# Calculated electron affinity and ionisation energy for films with (11-20) faces

Below you'll find 12 films with (11-20) faces with their electron affinity and ionisation energy. These are calculated values. The method was LDA, run in SIESTA 5.4.2. Before these calculations, the structures were relaxed with PBEsol.

| crystal | crystal structure | film | electron affinity (eV) | ionisation energy (eV) |
|---|---|---|---|---|
| Sr2N(11-20) | R-3m | 7.6 Å | 0.952 | 1.0 |
| KCrS2(11-20) | R-3m | 7.2 Å | 3.139 | 3.2 |
| SiGe(11-20) | wurtzite | 7.8 Å, H-capped | 3.223 | 4.9 |
| In2AsP(11-20) | R3m | 4.2 Å | 3.672 | 5.3 |
| AlGaIn2Sb4(11-20) | P3m1 | 4.5 Å | 3.792 | 5.2 |
| TaWN2(11-20) | P3m1 | 6.1 Å | 3.979 | 4.0 |
| Al2O3(11-20) | R-3 | 7.2 Å | 4.189 | 7.6 |
| Si5Pb(11-20) | P3m1 | 8.0 Å | 4.825 | 4.9 |
| CrAgS2(11-20) | R3m | 6.9 Å | 4.870 | 4.9 |
| Al2GaIn2As5(11-20) | R3m | 6.2 Å | 4.934 | 5.3 |
| ZnCdO2(11-20) | P3m1 | 10.1 Å | 5.170 | 5.9 |
| LiNbS3(11-20) | R-3 | 9.2 Å | 5.630 | 6.4 |

Al2O3(11-20) comes out with the highest ionisation energy, 7.6 eV. At the other end is Sr2N(11-20), with 1.0 eV. Crystals with a larger electron affinity mostly have a higher ionisation energy as well. It is a tendency, not a strict rule. Against this, Si5Pb(11-20) has a larger electron affinity than In2AsP(11-20) (4.825 eV against 3.672 eV). Its ionisation energy, 4.9 eV, is lower than that of In2AsP(11-20), 5.3 eV.